## Maximum shift of a host atom and defect formation energy of point defects in crystals that contain lanthanum from calculation

We report the maximum shift of a host atom and defect formation energy of 9 point defects in crystals that contain lanthanum. Each value was calculated with PET-OMat-S, as implemented in UPET 0.3.1.

\begin{tabular}{lrrrr}
\hline
crystal & crystal structure & defect & max. shift of a host atom (Å) & defect formation energy (eV) \\
\hline
LaRu2As2 & I4/mmm & La vacancy, cell of 24 atoms & 0.1 & 3.13 \\
LaNbO4 & I4\_1/a & Nb interstitial, cell of 25 atoms & 0.3 & 2.92 \\
LaYNb2O8 & C2 & Nb interstitial, cell of 25 atoms & 0.3 & 2.53 \\
LaCI & – & I vacancy, sheet, cell of 23 atoms & 0.2 & 2.45 \\
LaMgGa & P-62m & Mg vacancy, cell of 26 atoms & 0.2 & 1.25 \\
CaLaSn & P6\_3/mmc & Ca vacancy, cell of 35 atoms & 0.3 & 0.97 \\
LaScAl2O6 & Imm2 & Sc-on-La antisite, cell of 40 atoms & 0.4 & 0.76 \\
LaMn2Si2 & I4/mmm & Si-on-Mn antisite, cell of 25 atoms & 0.1 & 0.59 \\
La5Sb3 & P6\_3/mcm & H interstitial, cell of 33 atoms & 0.0 & -0.72 \\
\hline
\end{tabular}

Values of the defect formation energy lie between -0.72 eV, for the H interstitial in La5Sb3, and 3.13 eV, for the La vacancy in LaRu2As2. The maximum shift of a host atom and the defect formation energy show no clear relation in this set.

The defects are neutral, and their energies refer to atoms exchanged with the pure elements.